# Crystals of space group Cmmm that contain oxygen compared by band gaps

For 16 crystals of space group Cmmm that contain oxygen, the band gaps listed here come from calculations with LDA, carried out in GPAW 26.7.0. The crystal structures used here had previously been brought to equilibrium with r2SCAN. The mean atomic mass shown alongside follows from the formula alone and is not a calculated result.

```json
[
  {"crystal": "SrZr2PbO6", "mean atomic mass (u)": 57.33, "band gap (eV)": 3.0},
  {"crystal": "Ba2SrHfTi2O9", "mean atomic mass (u)": 52.03, "band gap (eV)": 2.1},
  {"crystal": "SiGe2SnO8", "mean atomic mass (u)": 35.00, "band gap (eV)": 1.8},
  {"crystal": "BaSrO4", "mean atomic mass (u)": 48.16, "band gap (eV)": 2.3},
  {"crystal": "HfSnO4", "mean atomic mass (u)": 60.20, "band gap (eV)": 2.3},
  {"crystal": "TiSiO4", "mean atomic mass (u)": 23.32, "band gap (eV)": 1.0},
  {"crystal": "Zr3HfO8", "mean atomic mass (u)": 48.35, "band gap (eV)": 3.3},
  {"crystal": "TiNbO4", "mean atomic mass (u)": 34.13, "band gap (eV)": 0.0},
  {"crystal": "SiGeSn2O8", "mean atomic mass (u)": 38.84, "band gap (eV)": 1.5},
  {"crystal": "La3TiBi2O9", "mean atomic mass (u)": 68.44, "band gap (eV)": 0.0},
  {"crystal": "HfWO4", "mean atomic mass (u)": 71.05, "band gap (eV)": 0.0},
  {"crystal": "TiSnO4", "mean atomic mass (u)": 38.43, "band gap (eV)": 1.6},
  {"crystal": "ZrSnO4", "mean atomic mass (u)": 45.66, "band gap (eV)": 2.1},
  {"crystal": "Ba3Ti2PbO9", "mean atomic mass (u)": 57.26, "band gap (eV)": 1.4},
  {"crystal": "Ba2SrTi3O9", "mean atomic mass (u)": 43.32, "band gap (eV)": 1.7},
  {"crystal": "Hf3SnO8", "mean atomic mass (u)": 65.18, "band gap (eV)": 2.0}
]
```

Knowing the band gap of a crystal here says little about its mean atomic mass, as the two do not follow each other in any clear way. Going down the group for one element while the rest stays fixed pushes the band gap upwards without interruption: TiSnO4 1.6 eV, ZrSnO4 2.1 eV, HfSnO4 2.3 eV.

The calculations leave aside whether these crystals can all be synthesised, and indeed some of them are known only on paper.